### Computed band gap and lattice parameter a across crystals of space group I-4m2 that contain sulfur

Calculations with PBE in Quantum ESPRESSO 7.5 give the band gap and lattice parameter a of 9 crystals of space group I-4m2 that contain sulfur, collected in the table below.

| crystal | band gap (eV) | a (Å) |
|---|---|---|
| SnBiSbS4 | 0.000 | 5.669 |
| W4BS | 0.000 | 4.585 |
| GaGeBiS4 | 0.000 | 5.470 |
| Hg5Se3S2 | 0.000 | 4.359 |
| Cd5Se3S2 | 0.621 | 4.313 |
| Zn5TeS4 | 0.931 | 3.965 |
| ZnCd2S3 | 1.212 | 4.053 |
| Zn5Se3S2 | 1.408 | 3.970 |
| Zn4CdS5 | 1.679 | 3.904 |

- Consider Zn5Se3S2 1.408 eV, Cd5Se3S2 0.621 eV, Hg5Se3S2 0.000 eV. Each step replaces one element by the one below it in the periodic table, and each step lowers the band gap.
- By and large, the larger the lattice parameter a, the smaller the band gap.
- The tendency has exceptions, among them ZnCd2S3 and Zn5TeS4. Although the lattice parameter a of ZnCd2S3 is larger, at 4.053 Å against 3.965 Å, its band gap is larger: 1.212 eV against 0.931 eV.
- Take Zn5TeS4 and Zn4CdS5. Their lattice parameters a almost coincide at 3.965 Å and 3.904 Å, but their band gaps, 0.931 eV and 1.679 eV, are clearly apart.